### The substitution energy, maximum gap near the Fermi level and distance to the site's neighbours of point defects in crystals that contain lithium

Calculations with LDA in VASP yield the substitution energy, maximum gap near the Fermi level and distance to the site's neighbours for 7 point defects in crystals that contain lithium. These values make up the table.

```
crystal    crystal structure                                                               defect  substitution energy (eV)  max. gap near the Fermi level (eV)  mean distance to neighbours (Å)
LiAsO3                   R-3                                           Ge-doped, cell of 40 atoms                      0.95                                 3.8                           1.8878
LiAlO2                  R-3m                                           Na-doped, cell of 64 atoms                      1.24                                 6.7                           2.1442
RbLiO               P6_3/mmc                                           Hg-doped, cell of 24 atoms                      3.69                                 1.5                           2.3077
LiZnP           half-Heusler                                           Ni-doped, cell of 48 atoms                      1.90                                 0.9                           2.3589
LiAgCl2             I4_1/amd                                           Ni-doped, cell of 32 atoms                      1.14                                 0.3                           2.5159
SrLi2GeS4              I-42m  Bi-doped, +0.8% biaxial strain in the (001) plane, cell of 32 atoms                      2.24                                 1.1                           2.5314
Li3Bi               P6_3/mmc                                           Sb-doped, cell of 24 atoms                     −0.38                                 0.3                           2.8676
```

- Among these crystals, Sb-doped Li3Bi reaches the largest distance to the site's neighbours. The crystal with the smallest distance to the site's neighbours is Ge-doped LiAsO3.
- On the whole, the crystals with the larger distance to the site's neighbours are those with the smaller maximum gap near the Fermi level.
- Compare Na-doped LiAlO2 with Ge-doped LiAsO3. The distance to the site's neighbours is 2.1442 Å for Na-doped LiAlO2 and 1.8878 Å for Ge-doped LiAsO3. The maximum gap near the Fermi level, however, is 6.7 eV for Na-doped LiAlO2 and 3.8 eV for Ge-doped LiAsO3, so it is larger for Na-doped LiAlO2.
- The 3 crystals that contain oxygen have a mean distance to the site's neighbours of 2.1132 Å. The others average 2.5684 Å.

The defects are taken as neutral. Any atom added or removed is exchanged with its pure element.